Below are 14 crystals that contain oxygen. Their minimum direct gap and minimum optical phonon frequency come from calculations with PBE+D3(BJ) in SIESTA 5.4.2. The mean atomic mass follows from the formula alone. It is not a result of the calculations.

```
crystal    structure  minimum direct gap (eV)  min. optical phonon at Γ (cm⁻¹)  mean atomic mass (u)
Ag2Bi2SO3       Imm2                      0.4                           -242.3                  89.2
AlGaO3          R-3c                      2.8                           -154.6                  28.9
InCuO2      P6_3/mmc                      0.6                             28.4                  52.6
SnPbO2        P4/nmm                      1.5                             29.1                  89.5
Ba2LaSbO6       C2/m                      3.3                             50.0                  63.1
MgZn6O7         Imm2                      1.1                             53.8                  37.8
Mg3GeO4         Cmmm                      2.3                             67.4                  26.2
BiClO         P4/nmm                      2.6                             71.8                  86.8
Mg3SnO4         Cmmm                      1.3                            104.3                  32.0
Mg3HgO4         Cmmm                      1.2                            111.0                  42.2
AlIn3O6           R3                      1.6                            128.0                  46.7
Mg3ZnO4         Cmmm                      3.4                            152.7                  25.3
Mg3ZnO4        Pm-3m                      3.4                            169.3                  25.3
Mg2SiO4       spinel                      4.8                            209.1                  20.1
```

- In the table, the minimum optical phonon frequency ranges from -242.3 cm⁻¹ for Ag2Bi2SO3 to 209.1 cm⁻¹ for Mg2SiO4. So Mg2SiO4 has the highest minimum optical phonon frequency and Ag2Bi2SO3 the lowest minimum optical phonon frequency.
- There is a trend in the table. Crystals with a higher minimum optical phonon frequency tend to have a lower mean atomic mass.
- Compare BiClO with AlGaO3. The minimum optical phonon frequency is higher for BiClO (71.8 cm⁻¹) than for AlGaO3 (-154.6 cm⁻¹). But the mean atomic mass of BiClO (86.8 u) is higher than that of AlGaO3 (28.9 u).

Some frequencies in the table are negative. These are imaginary frequencies. They show that the structure is not stable in this form.